Calculated lattice parameter a and band gap of crystals of space group R-3 that contain sulfur

In the table below are the lattice parameter a and band gap of 9 crystals of space group R-3 that contain sulfur. These values were not taken from elsewhere but calculated by us with PBEsol in GPAW 26.7.0. We list the mean atomic mass only for reference, since it follows from the chemical formula and not from the calculations. Band gaps calculated with PBEsol are usually smaller than measured ones.

```
crystal	a (Å)	band gap (eV)	mean atomic mass (u)
AlInS3	6.2773	1.5	48
LiNbS3	6.1510	0.9	39
Cu3BiS3	6.6697	0.6	71
Mo6SbS8	9.0751	0.0	64
BaMo6S8	9.1450	0.0	65
Li2NbOsS6	6.1249	0.0	49
CaMo6S8	9.0512	0.0	58
Mo6SnS8	9.0586	0.0	63
Mo6PbS8	9.0815	0.0	69
```

On the whole, crystals with a higher mean atomic mass also tend to have a larger lattice parameter a, although the trend is not without exceptions. This tendency does not hold everywhere. Cu3BiS3 has a higher mean atomic mass than Mo6SbS8 (71 u against 64 u), yet its lattice parameter a of 6.6697 Å is smaller than the 9.0751 Å of Mo6SbS8. Of all the entries, BaMo6S8 shows the largest lattice parameter a, namely 9.1450 Å, and Li2NbOsS6 the smallest, namely 6.1249 Å. If we group together the 5 crystals that contain molybdenum, their mean lattice parameter a comes to 9.0823 Å, while the other crystals average 6.3057 Å.